Table of maximum atomic spin moments for crystals of space group R-3m

Calculated values of maximum atomic spin moments for 7 crystals of space group R-3m follow. Method: HSE06. Program: the unnamed code. The structures used here are those relaxed with PBE. Unlike the other columns, the mean atomic mass comes from the formula alone.

| crystal | mean atomic mass (u) | max. spin moment of an atom (μB) |
|---|---|---|
| Rb4CrPtF12 | 45.4 | 1.7 |
| MnSe | 67.0 | 4.5 |
| Cs4CrPtF12 | 55.9 | 1.7 |
| Na4CrPtF12 | 31.5 | 1.6 |
| CoO | 37.5 | 2.6 |
| K4CrPtF12 | 35.1 | 1.7 |
| Mn3SnN | 59.5 | 3.3 |

The maximum atomic spin moment ranges from 1.6 μB for Na4CrPtF12 to 4.5 μB for MnSe. Where the mean atomic mass is higher, the maximum atomic spin moment is mostly larger as well. The tendency fails for Cs4CrPtF12 compared with CoO: mean atomic mass 55.9 u against 37.5 u, yet maximum atomic spin moment 1.7 μB against 2.6 μB, so its maximum atomic spin moment is smaller despite its higher mean atomic mass. Of the crystals, 4 contain chromium. Their mean maximum atomic spin moment is 1.7 μB, against 3.5 μB for the rest.